## Calculated mean nearest-neighbour distance, density and maximum atomic spin moment across crystals that contain cobalt

Using VASP with PBEsol, we calculated the mean nearest-neighbour distance, density and maximum atomic spin moment of 8 crystals that contain cobalt, and the results are collected in the table.

```
crystal	mean nearest-neighbour distance (Å)	density (g/cm³)	max. spin moment of an atom (μB)
MgCoF4 (Cmmm)	1.992	3.94	2.68
Fe2Co4AgSi (R-3m)	2.355	8.88	2.65
ZrTiCoNiO6 (R3)	1.970	5.59	2.54
MnFeCo (Fmm2)	2.402	8.75	2.19
CoPd2Pt (P2/m)	2.688	14.03	2.02
CoNi2Pd3 (Amm2)	2.541	10.77	1.99
Co3Au3Sn2 (R-3m)	2.568	12.74	1.64
Ti5Co11 (P4mm)	2.451	8.01	1.11
```

Among all entries, CoPd2Pt shows the highest density (14.03 g/cm³) and MgCoF4 the lowest (3.94 g/cm³). In general, a higher density goes with a larger mean nearest-neighbour distance in this table. For Fe2Co4AgSi (density 8.88 g/cm³, mean nearest-neighbour distance 2.355 Å) and Ti5Co11 (density 8.01 g/cm³, mean nearest-neighbour distance 2.451 Å), the tendency fails: the higher density belongs to Fe2Co4AgSi, yet its mean nearest-neighbour distance is smaller.